Calculated density, mean nearest-neighbour distance and Debye temperature of crystals that contain selenium

VASP calculations at the PBEsol level were carried out for 15 crystals that contain selenium, and the resulting density, mean nearest-neighbour distance and Debye temperature are tabulated below.

| crystal | density (g/cm³) | mean nearest-neighbour distance (Å) | elastic Debye temperature (K) |
|---|---|---|---|
| Mg6WSeO12 (R-3) | 4.73 | 1.91 | 608.7 |
| BeSe (wurtzite) | 4.31 | 2.22 | 449.3 |
| Zn2BeSeS2 (I-4m2) | 4.25 | 2.25 | 377.8 |
| Zn2BeSe2S (Imm2) | 4.69 | 2.29 | 342.5 |
| MgZn3Se2S2 (R3m) | 4.24 | 2.38 | 293.8 |
| ZnIn2SeS3 (Cm) | 4.61 | 2.40 | 250.2 |
| AuIrSe2 (R-3m) | 10.36 | 2.43 | 201.2 |
| MgZn2Se3 (P3m1) | 4.59 | 2.47 | 255.4 |
| MgZnSe2 (R3m) | 4.24 | 2.47 | 249.5 |
| ZnHgSe2 (R3m) | 6.88 | 2.50 | 190.0 |
| MgHg2SeS2 (I-4m2) | 6.17 | 2.52 | 181.7 |
| InCd2AgSe4 (I-42m) | 5.71 | 2.61 | 178.7 |
| HgSnTeSe (Pmm2) | 7.95 | 2.84 | 159.2 |
| Bi4Se3 (R-3m) | 8.60 | 2.95 | 167.3 |
| La3YSe4 (Pm-3m) | 6.48 | 2.97 | 257.4 |

The Debye temperature ranges from 159.2 K for HgSnTeSe to 608.7 K for Mg6WSeO12. Crystals with a higher Debye temperature tend to have a smaller mean nearest-neighbour distance. An exception is formed by La3YSe4 and ZnHgSe2: the Debye temperature of La3YSe4 (257.4 K) is higher than that of ZnHgSe2 (190.0 K), yet its mean nearest-neighbour distance (2.97 Å) is larger than that of ZnHgSe2 (2.50 Å). For the 3 crystals that contain beryllium, the Debye temperature averages 389.9 K, whereas the remaining crystals average 249.4 K. The Debye temperature of MgZn2Se3 (255.4 K) is nearly the same as that of La3YSe4 (257.4 K), but the mean nearest-neighbour distance differs clearly: 2.47 Å against 2.97 Å.